Calculated band gap, Debye temperature and elastic constant C44 of crystals of space group I-42m

This table contains calculated values of band gap, Debye temperature and elastic constant C44 for 13 crystals of space group I-42m. All calculations were done in the unnamed code using PBEsol. Calculations with PBEsol usually underestimate band gaps compared with measured values.

| crystal | band gap (eV) | elastic Debye temperature (K) | C44 (GPa) |
|---|---|---|---|
| HfCo4Ge6 | 0.000 | 369.06 | 73.67 |
| Cu3SbTe4 | 0.000 | 191.12 | 24.96 |
| ZnCu2GeSe4 | 0.000 | 270.44 | 40.29 |
| Li2HgPbTe4 | 0.000 | 112.48 | 5.72 |
| Cu3AsS4 | 0.000 | 345.40 | 46.57 |
| Ga2HgTe4 | 0.343 | 167.53 | 17.58 |
| Al4GeSb2Se | 0.666 | 304.04 | 37.52 |
| MgAg2SiSe4 | 0.709 | 199.87 | 19.78 |
| Mg2AlAuTe4 | 1.145 | 176.82 | 17.84 |
| ZnAl2SiAs4 | 1.199 | 370.70 | 53.96 |
| Li2CdSiTe4 | 1.275 | 161.51 | 9.50 |
| Mg2ZnCdSe4 | 1.589 | 226.58 | 24.43 |
| Zn2AlAgS4 | 1.816 | 322.41 | 38.24 |

A higher elastic constant C44 usually goes together with a higher Debye temperature in this table. HfCo4Ge6 has a higher elastic constant C44 than ZnAl2SiAs4 (73.67 GPa against 53.96 GPa), but its Debye temperature is lower (369.06 K against 370.70 K). With 73.67 GPa, HfCo4Ge6 has the highest elastic constant C44 in the table, while Li2HgPbTe4 has the lowest, 5.72 GPa.